## Calculated electronic permittivity and density of crystals that contain tantalum

Each row of the table is one of 6 crystals that contain tantalum, and the columns give its electronic permittivity and density. The numbers were calculated in VASP with PBEsol.

| crystal | electronic relative permittivity | density (g/cm³) |
|---|---|---|
| YTaSi2O8 (I-4m2) | 4.191 | 5.71 |
| TaNbIn2O8 (P2) | 5.115 | 7.23 |
| BaSrTaAlO6 (F-43m) | 4.563 | 7.23 |
| YScTa2O8 (P2) | 4.910 | 7.15 |
| TaNbBi2O8 (P2) | 6.672 | 8.64 |
| LaMg2TaO6 (R-3) | 4.336 | 6.04 |

Across the table, a higher density tends to go with a higher electronic permittivity. Compare BaSrTaAlO6 with YScTa2O8. Although BaSrTaAlO6 has the higher density (7.23 g/cm³, against 7.15 g/cm³), its electronic permittivity of 4.563 is lower than the 4.910 of YScTa2O8. Of the crystals listed, TaNbBi2O8 has the highest density (8.64 g/cm³) and YTaSi2O8 the lowest (5.71 g/cm³).